The 17 crystals of three elements in the table were treated with r2SCAN in GPAW, and their densities of states near the Fermi level are given as calculated. Structural relaxation preceded these calculations and used PBE. Unlike the other columns, the mean atomic mass comes from the formula, not from the calculations.

```
crystal	structure	DOS within 0.2 eV of the Fermi level (states/eV per atom)	mean atomic mass (u)
HfGaAu	P-6m2	0.455	148
AlSbP2	P-4m2	0.308	53
BaPd2As2	I4/mmm	0.436	100
InAgAu3	P3m1	0.315	163
NbAl2Ni	I-4m2	0.831	51
TiSiGe	F222	0.345	50
CaCuSi	P-62m	0.466	44
Al2CoIr	P4/mmm	0.214	76
Li4NbO4	I4/m	0.030	21
MoSiGe	I4mm	0.093	66
Li2AgSn	F-43m	0.264	60
Nb2WMo3	Cmm2	0.507	110
CrTlS2	R3m	0.245	80
Ni3PtPb4	R3m	0.497	150
Cu3AsSe4	I-42m	0.342	73
InNiAg	P6_3/mmc	0.506	94
MnGaCo2	Heusler	0.713	61
```

Between the mean atomic mass and the density of states near the Fermi level of these crystals there is no clear connection. At the top of the density of states near the Fermi level scale stands NbAl2Ni with 0.831 states/eV per atom, at the bottom Li4NbO4 with 0.030 states/eV per atom. Crystals that contain nickel, 3 in number, average 0.611 states/eV per atom in density of states near the Fermi level, while the remainder average 0.338 states/eV per atom. Li2AgSn and MnGaCo2 are almost alike in mean atomic mass, at 60 u and 61 u, while their values of density of states near the Fermi level, 0.264 states/eV per atom and 0.713 states/eV per atom, are well apart.